### Calculated distance to the site's neighbours and change in volume per atom of point defects in crystals that contain silicon

The table that follows gathers 10 point defects in crystals that contain silicon together with their distance to the site's neighbours and change in volume per atom. The values are not measured but calculated, with PET-OMat-S as implemented in UPET.

\begin{tabular}{lrrrr}
\hline
crystal & crystal structure & defect & mean distance to neighbours (Å) & change in volume (\%) \\
\hline
Mg2SiGeN4 & Pc & Ga-doped, cell of 32 atoms & 1.9383 & 2.31 \\
SiC & I-4m2 & 6.25\% B, +0.5\% biaxial strain in the (001) plane & 1.9451 & 0.90 \\
Ca2Si3C & R32 & B-doped, cell of 24 atoms & 2.0701 & 0.92 \\
Si8Ge3Sn & P3m1 & B-doped, cell of 36 atoms & 2.1083 & -2.58 \\
Co2NiSi6 & P-3m1 & 12.5\% Fe & 2.3100 & 0.15 \\
SiSn2C & P3m1 & 25\% N & 2.3458 & 0.81 \\
Zn2SiGeAs4 & I-4 & Al-doped, cell of 32 atoms & 2.4539 & 0.62 \\
CaCu2Si2 & I4/mmm & 10\% Ge & 2.4678 & 0.83 \\
Si3GeSnC3 & P3m1 & In-doped, cell of 32 atoms & 2.8037 & 0.98 \\
Co3RuSi4 & R3 & 25\% Bi & 2.8809 & 20.02 \\
\hline
\end{tabular}

The change in volume per atom gives little indication of the distance to the site's neighbours here. The two do not appear to be related in any clear way. The largest change in volume per atom in the table belongs to Co3RuSi4 with 25% Bi and the smallest to B-doped Si8Ge3Sn.